We calculated the maximum atomic spin moment and volume per atom of 12 crystals of two elements with PBEsol, using the unnamed plane-wave code, and collected the results in this table.

| crystal | structure | max. spin moment of an atom (μB) | volume per atom (Å³) |
|---|---|---|---|
| FeSn | P6/mmm | 1.782 | 17.105 |
| Co2N3 | P-3m1 | 0.360 | 8.060 |
| ThCo3 | R-3m | 0.555 | 14.081 |
| MnPd2 | Pnma | 3.738 | 14.214 |
| VTe | Cmcm | 1.894 | 20.649 |
| Au7Mo | Fm-3m | 2.318 | 17.081 |
| FeNi7 | C2/m | 2.733 | 10.486 |
| FeHg13 | C2/m | 2.662 | 23.055 |
| Ni3Pt | Cmmm | 0.799 | 11.761 |
| Cr5Fe | Cmmm | 1.343 | 11.055 |
| PaS2 | fluorite | 0.749 | 21.876 |
| MoP2 | Pa-3 | 1.454 | 17.243 |

Among these, MnPd2 has the largest maximum atomic spin moment (3.738 μB) and Co2N3 has the smallest maximum atomic spin moment (0.360 μB). In this table, the maximum atomic spin moment and the volume per atom don't seem to be related in any clear way.